For 7 crystals of three elements the table gives elastic constant C33, mean nearest-neighbour distance and Poisson's ratio, each value calculated at the bond-order level with LAMMPS.

| crystal | structure | C33 (GPa) | mean nearest-neighbour distance (Å) | Poisson's ratio |
|---|---|---|---|---|
| Cd2TeSe | P3m1 | 75 | 2.6634 | 0.3187 |
| Zn4CdTe5 | R3m | 88 | 2.6249 | 0.3305 |
| Cd5Te4Se | R3m | 67 | 2.7437 | 0.3130 |
| Cd6TeSe5 | R3 | 73 | 2.6286 | 0.3389 |
| ZnCdTe2 | P3m1 | 82 | 2.6666 | 0.3146 |
| ZnCd4Te5 | R3m | 70 | 2.7451 | 0.3127 |
| Cd2TeSe | R3m | 72 | 2.6625 | 0.3224 |

Looking across the table, a larger mean nearest-neighbour distance tends to come with a lower Poisson's ratio. Compare Cd6TeSe5 with Zn4CdTe5. The mean nearest-neighbour distance is larger for Cd6TeSe5 (2.6286 Å against 2.6249 Å), but the Poisson's ratio of Cd6TeSe5 is higher (0.3389 against 0.3305).